The table below lists the net spin moment per atom, longitudinal speed of sound, volume per atom and Poisson's ratio of 13 crystals that contain cobalt. All values were calculated with PBE in the unnamed code.

| crystal | structure | net moment per atom (μB) | longitudinal speed of sound (km/s) | volume per atom (Å³) | Poisson's ratio |
|---|---|---|---|---|---|
| CoCO3 | R-3c | 0.0 | 6.651 | 9.55 | 0.31 |
| Al8Fe4CoNi3 | Pm-3m | 0.0 | 7.240 | 11.82 | 0.23 |
| Al2CoRh | P4/mmm | 0.1 | 6.793 | 12.60 | 0.26 |
| Al2CoNi | Heusler | 0.2 | 6.661 | 11.93 | 0.29 |
| CoW2Si | F-43m | 0.2 | 4.843 | 13.93 | 0.39 |
| Al2CoPt | Heusler | 0.3 | 5.383 | 13.33 | 0.31 |
| CoSnPF | P4/mmm | 0.5 | 4.300 | 17.67 | 0.29 |
| VCo2Si | Heusler | 0.7 | 6.929 | 11.41 | 0.32 |
| Ti2CoSi | F-43m | 0.7 | 6.462 | 13.64 | 0.33 |
| AlCo2O4 | spinel | 1.0 | 7.717 | 10.03 | 0.33 |
| MnCo2Si | Heusler | 1.2 | 7.000 | 11.14 | 0.29 |
| Co3Au | Cu3Au type | 1.3 | 5.034 | 12.73 | 0.29 |
| FeCo3 | Cu3Au type | 1.9 | 6.044 | 11.15 | 0.31 |

In most cases, a larger volume per atom goes together with a lower longitudinal speed of sound. A comparison of Al8Fe4CoNi3 with CoCO3 runs against this tendency: Al8Fe4CoNi3 has a larger volume per atom (11.82 Å³ against 9.55 Å³), and yet its longitudinal speed of sound, 7.240 km/s, is higher than the 6.651 km/s of CoCO3. At the two ends of the range in longitudinal speed of sound are AlCo2O4, with 7.717 km/s, and CoSnPF, with 4.300 km/s.